## Calculated elastic constant C44, elastic constant C12, maximum zone-centre phonon frequency without LO shift and minimum optical phonon frequency of crystals of space group I4/mmm

The following table gives calculated values for the elastic constant C44, elastic constant C12, maximum zone-centre phonon frequency without LO shift and minimum optical phonon frequency of 14 crystals of space group I4/mmm. All values come from PBEsol calculations performed in VASP 6.6.1.

```
crystal,C44 (GPa),C12 (GPa),"max. phonon at Γ, no LO shift (cm⁻¹)",min. optical phonon at Γ (cm⁻¹)
K2CdCl4,6.6,9.02,262.38,-29
Rb2K2Br2O,4.6,7.19,260.95,42
Al4CuMo,76.4,91.83,413.78,49
Al4CuW,80.5,97.50,413.72,50
Sc2GaN3,155.4,69.52,647.43,56
Au3Sn,19.0,110.44,127.44,64
YAg2B2C,34.9,141.07,1446.46,67
TaGa3,77.2,114.88,226.57,85
InCuAg2,45.5,119.87,171.67,86
TiGa3,81.0,91.47,276.70,113
Nb2VCN2,115.1,271.13,774.28,125
Ti2RuMo2,91.7,114.17,336.75,127
Zr2TiC3,153.9,142.99,687.53,185
C,452.5,186.05,1328.83,754
```

A higher minimum optical phonon frequency is usually accompanied by a higher elastic constant C44 in this table. Not every crystal fits. InCuAg2 has a higher minimum optical phonon frequency than Sc2GaN3 (86 cm⁻¹ against 56 cm⁻¹), but a lower elastic constant C44 (45.5 GPa against 155.4 GPa). Among the crystals in the table, C has the highest elastic constant C44, at 452.5 GPa, while Rb2K2Br2O has the lowest, at 4.6 GPa. Averaged over the 4 crystals that contain carbon, the elastic constant C44 is 189.1 GPa. For the remaining crystals the average is 63.8 GPa. By the usual convention, the table reports imaginary phonon frequencies as negative values, so any negative entry marks the structure as unstable in this form.